### Computed mean nearest-neighbour distance and electron affinity of films with (11-20) faces that contain arsenic

The table lists the mean nearest-neighbour distance and electron affinity of 15 films with (11-20) faces that contain arsenic, calculated with PBEsol in GPAW 26.7.0.

| crystal | crystal structure | film | mean nearest-neighbour distance (Å) | electron affinity (eV) |
|---|---|---|---|---|
| BaAgAs(11-20) | P6_3/mmc | 9.1 Å | 2.7798 | 2.96 |
| CaLiGaAs2(11-20) | P3m1 | 6.2 Å | 2.5480 | 3.68 |
| Ga2InAs3(11-20) | P3m1 | 4.1 Å | 2.4472 | 3.69 |
| Al2AsP(11-20) | P3m1 | 15.7 Å | 2.3777 | 3.93 |
| AlGa2As3(11-20) | P3m1 | 6.0 Å | 2.4541 | 4.96 |
| Mg2AsI(11-20) | R3m | 8.8 Å | 2.5902 | 3.79 |
| ScAlIn2As4(11-20) | P3m1 | 6.3 Å | 2.5411 | 4.11 |
| GaBAs2(11-20) | R3m | 3.7 Å | 2.0993 | 4.13 |
| Tl3AsSe3(11-20) | R3m | 14.6 Å | 2.6761 | 3.82 |
| Al2BAs3(11-20) | P3m1 | 9.5 Å | 2.2449 | 4.50 |
| CaCdAsBr(11-20) | P-6m2 | 9.6 Å | 2.6865 | 3.04 |
| Cd2AsCl(11-20) | R3m | 6.6 Å | 2.5128 | 4.01 |
| Al2Ga2InAs5(11-20) | R3m | 8.1 Å | 2.4634 | 4.14 |
| Al2InAsP2(11-20) | P3m1 | 6.0 Å | 2.3940 | 4.99 |
| Ga3SbAs2(11-20) | P3m1 | 8.2 Å | 2.4836 | 4.03 |

The mean nearest-neighbour distance tended to fall as the electron affinity rose. One deviation concerned ScAlIn2As4(11-20) and Ga2InAs3(11-20). Although ScAlIn2As4(11-20) had the larger electron affinity, with 4.11 eV against 3.69 eV, its mean nearest-neighbour distance (2.5411 Å) was larger than that of Ga2InAs3(11-20) (2.4472 Å). A mean electron affinity of 4.44 eV was found for the 6 crystals that contain aluminium, and one of 3.68 eV for the rest.